The following values of mean nearest-neighbour distance, product of resistivity and mean free path, maximum zone-centre phonon frequency without LO shift and Drude plasma energy were obtained from PBE calculations in VASP for 8 crystals of space group F-43m that contain molybdenum.

| crystal | mean nearest-neighbour distance (Å) | resistivity × mean free path (×10⁻¹⁶ Ω m²) | max. phonon at Γ, no LO shift (cm⁻¹) | Drude plasma energy (eV) |
|---|---|---|---|---|
| TaAlWMo | 2.764 | 6.98 | 308.6 | 5.324 |
| AlCuWMo | 2.685 | 9.83 | 283.2 | 5.268 |
| AlNiWMo | 2.657 | 10.00 | 293.1 | 4.204 |
| TiAlCoMo | 2.661 | 9.55 | 319.2 | 3.961 |
| TiCoPtMo | 2.643 | 9.40 | 227.4 | 3.884 |
| TiCoNiMo | 2.566 | 8.78 | 229.9 | 3.871 |
| TiAlWMo | 2.735 | 12.08 | 325.6 | 3.543 |
| TiTaAlMo | 2.776 | 59.58 | 318.4 | 1.765 |

- The mean nearest-neighbour distance ranges from 2.566 Å for TiCoNiMo to 2.776 Å for TiTaAlMo.
- The table shows a tendency for the maximum zone-centre phonon frequency without LO shift to be higher in crystals whose mean nearest-neighbour distance is larger.
- The tendency does not hold for every pair. For TaAlWMo, the mean nearest-neighbour distance is larger than for TiAlCoMo (2.764 Å and 2.661 Å), but the maximum zone-centre phonon frequency without LO shift is lower (308.6 cm⁻¹ and 319.2 cm⁻¹).